Notes on band gaps in crystals of space group I4/mcm

Calculated band gaps for 11 crystals of space group I4/mcm (HSE06@PBE, GPAW). The crystal structures used here come from relaxations done with PBEsol. Mean atomic masses were taken from the formulae and are not outputs of the runs.

| crystal | band gap (eV) | mean atomic mass (u) |
|---|---|---|
| YAlO3 | 5.5 | 33 |
| K3ZnH5 | 4.8 | 21 |
| CaBe2N2 | 3.9 | 17 |
| MgHfO3 | 3.7 | 50 |
| SrBe2N2 | 3.3 | 27 |
| KInSe2 | 2.6 | 78 |
| SrS2 | 2.3 | 51 |
| NaInSe2 | 2.1 | 74 |
| TlAgI2 | 1.8 | 142 |
| GaInO3 | 1.8 | 47 |
| NaGaTe2 | 0.7 | 87 |

The mean atomic mass broadly runs against the band gap: a larger band gap usually comes with a lower mean atomic mass. KInSe2 goes against this: its band gap is larger than that of GaInO3 (2.6 eV against 1.8 eV), yet its mean atomic mass of 78 u is higher than the 47 u of GaInO3. The same happens with YAlO3 against CaBe2N2. YAlO3 shows the larger band gap, 5.5 eV to 3.9 eV, while its mean atomic mass of 33 u is higher than the 17 u of CaBe2N2. Of all entries, YAlO3 shows the largest band gap (5.5 eV) and NaGaTe2 the smallest (0.7 eV).